The table below lists 7 crystals of space group Cm. For each crystal it gives the density, mean nearest-neighbour distance, transverse speed of sound and Poisson's ratio. All values were calculated with Stillinger-Weber in LAMMPS.

```
crystal        density (g/cm³)  mean nearest-neighbour distance (Å)  transverse speed of sound (km/s)  Poisson's ratio
Zn3HgSe4                  6.16                               2.4732                             2.104           0.3209
Zn3HgTeSe3                6.21                               2.5085                             2.102           0.3178
ZnCd2Hg3Te3S3             6.71                               2.5364                             1.850           0.3239
Zn2Cd3Te2Se2S             5.57                               2.5399                             2.189           0.2996
Hg4SeS3                   7.85                               2.5471                             1.700           0.3410
Cd4TeSe2S                 5.61                               2.6005                             2.282           0.2625
Zn5HgTe6                  6.13                               2.6516                             1.790           0.3315
```

Which crystal has the highest transverse speed of sound? The answer is Cd4TeSe2S, with 2.282 km/s. The lowest transverse speed of sound is found for Hg4SeS3, with 1.700 km/s. A pattern appears when we sort by transverse speed of sound. As the transverse speed of sound becomes higher, the Poisson's ratio mostly becomes lower. Some crystals may break the pattern. Not every crystal follows this trend. Compare Zn3HgSe4 with Zn3HgTeSe3. Zn3HgSe4 has the higher transverse speed of sound of the two, 2.104 km/s against 2.102 km/s. Yet its Poisson's ratio is higher, 0.3209 against 0.3178.